This page collects 12 films with (110) faces together with their electron affinity, band gap and ionisation energy, which we calculated with HSE06@PBE using GPAW. The geometries were taken from an earlier relaxation with PBE.

```json
[
  {"crystal": "SrH2(110)", "crystal structure": "fluorite", "film": "10.4 Å", "electron affinity (eV)": 1.5, "band gap (eV)": 2.4, "ionisation energy (eV)": 3.9},
  {"crystal": "SiGe(110)", "crystal structure": "zinc blende", "film": "11.9 Å, H-capped", "electron affinity (eV)": 3.2, "band gap (eV)": 1.6, "ionisation energy (eV)": 4.8},
  {"crystal": "SiC(110)", "crystal structure": "zinc blende", "film": "13.9 Å, H-capped", "electron affinity (eV)": 3.1, "band gap (eV)": 2.6, "ionisation energy (eV)": 5.7},
  {"crystal": "CsI(110)", "crystal structure": "rock salt", "film": "11.1 Å", "electron affinity (eV)": 1.5, "band gap (eV)": 4.4, "ionisation energy (eV)": 5.8},
  {"crystal": "CdS(110)", "crystal structure": "zinc blende", "film": "8.4 Å", "electron affinity (eV)": 4.2, "band gap (eV)": 2.5, "ionisation energy (eV)": 6.7},
  {"crystal": "ZnS(110)", "crystal structure": "zinc blende", "film": "7.7 Å", "electron affinity (eV)": 3.4, "band gap (eV)": 3.5, "ionisation energy (eV)": 6.9},
  {"crystal": "NbNO(110)", "crystal structure": "I4_1md", "film": "7.0 Å", "electron affinity (eV)": 3.8, "band gap (eV)": 3.3, "ionisation energy (eV)": 7.1},
  {"crystal": "SnS2(110)", "crystal structure": "I-42d", "film": "10.9 Å", "electron affinity (eV)": 4.8, "band gap (eV)": 2.6, "ionisation energy (eV)": 7.3},
  {"crystal": "CsRbPtCl6(110)", "crystal structure": "F-43m", "film": "14.7 Å", "electron affinity (eV)": 4.6, "band gap (eV)": 3.3, "ionisation energy (eV)": 7.9},
  {"crystal": "TaAlO4(110)", "crystal structure": "C2/m", "film": "7.2 Å", "electron affinity (eV)": 2.6, "band gap (eV)": 5.9, "ionisation energy (eV)": 8.5},
  {"crystal": "In2Si2O7(110)", "crystal structure": "C2/m", "film": "5.2 Å", "electron affinity (eV)": 4.9, "band gap (eV)": 3.7, "ionisation energy (eV)": 8.6},
  {"crystal": "GeO2(110)", "crystal structure": "rutile", "film": "6.3 Å", "electron affinity (eV)": 6.1, "band gap (eV)": 3.4, "ionisation energy (eV)": 9.5}
]
```

As a rule of thumb for this table, a larger electron affinity goes along with a higher ionisation energy, though not in every case. CdS(110) and TaAlO4(110) break the pattern: CdS(110) has the larger electron affinity of the two (4.2 eV versus 2.6 eV), and still its ionisation energy (6.7 eV) is lower than that of TaAlO4(110) (8.5 eV).